The following table holds the volume per atom and maximum zone-centre phonon frequency without LO shift of 15 crystals that contain zinc. Each value was obtained from a PBE calculation in VASP.

<table>
<tr><th>crystal</th><th>volume per atom (Å³)</th><th>max. phonon at Γ, no LO shift (cm⁻¹)</th></tr>
<tr><td>ZnCd2HgTe4 (P3m1)</td><td>34.71</td><td>171.6</td></tr>
<tr><td>Zn2CdTe3 (P3m1)</td><td>31.74</td><td>177.2</td></tr>
<tr><td>ZnTe (wurtzite)</td><td>29.53</td><td>171.0</td></tr>
<tr><td>Zn3HgTe2Se2 (P3m1)</td><td>28.26</td><td>204.9</td></tr>
<tr><td>Zn3Te2Se (P6_3mc)</td><td>27.55</td><td>219.2</td></tr>
<tr><td>ZnCdSe2 (Pmn2_1)</td><td>26.61</td><td>200.8</td></tr>
<tr><td>ZnSnTe2 (P4/mmm)</td><td>26.48</td><td>96.0</td></tr>
<tr><td>Zn2Hg2SeS3 (P3m1)</td><td>24.31</td><td>309.9</td></tr>
<tr><td>Zn5TeS4 (I-4m2)</td><td>21.89</td><td>307.7</td></tr>
<tr><td>MgZn (Pmma)</td><td>17.95</td><td>261.2</td></tr>
<tr><td>Mn2ZnNi (P4/mmm)</td><td>13.16</td><td>235.0</td></tr>
<tr><td>ZnNi (CsCl type)</td><td>12.12</td><td>234.8</td></tr>
<tr><td>Zn2SnO4 (Pbam)</td><td>12.10</td><td>637.1</td></tr>
<tr><td>ZnGeN2 (P3m1)</td><td>11.99</td><td>736.2</td></tr>
<tr><td>MgZnGa4O8 (F-43m)</td><td>10.81</td><td>659.8</td></tr>
</table>

The volume per atom mostly falls as the maximum zone-centre phonon frequency without LO shift rises. Zn2Hg2SeS3 and ZnNi form an exception. The maximum zone-centre phonon frequency without LO shift of Zn2Hg2SeS3 (309.9 cm⁻¹) is higher than that of ZnNi (234.8 cm⁻¹). Even so, the volume per atom of Zn2Hg2SeS3 (24.31 Å³) is larger than that of ZnNi (12.12 Å³). The 7 crystals that contain tellurium have a mean maximum zone-centre phonon frequency without LO shift of 192.5 cm⁻¹. The others average 409.4 cm⁻¹.